We report the effective electron mass, effective hole mass and minimum direct gap of 6 crystals that contain zirconium, calculated at the r2SCAN level with VASP. Before the calculations, the structures were relaxed using PBEsol. The mean atomic mass comes from the formula alone and needs no calculation.

```
crystal,electron mass (mₑ),hole mass (mₑ),minimum direct gap (eV),mean atomic mass (u)
ZrGeO4 (R-3m),0.5,0.951,2.568,38.0
ZrSi2SnO8 (Immm),0.4,1.562,3.152,32.8
ZrSn2PbO6 (Fm-3m),0.3,0.501,2.159,63.2
PbZrO3 (P4mm),0.3,0.589,3.043,69.3
Sr3ZrHfO7 (I4mm),0.5,1.408,4.066,53.7
ZrSnPb2O6 (Cm),0.3,0.684,3.031,72.0
```

The effective hole mass and the minimum direct gap broadly rise together: where the effective hole mass is larger, the minimum direct gap is mostly larger. The trend does not hold for ZrGeO4 and PbZrO3. Although ZrGeO4 has the larger effective hole mass (0.951 mₑ versus 0.589 mₑ), its minimum direct gap of 2.568 eV is smaller than the 3.043 eV of PbZrO3. The minimum direct gap ranges from 2.159 eV for ZrSn2PbO6 to 4.066 eV for Sr3ZrHfO7.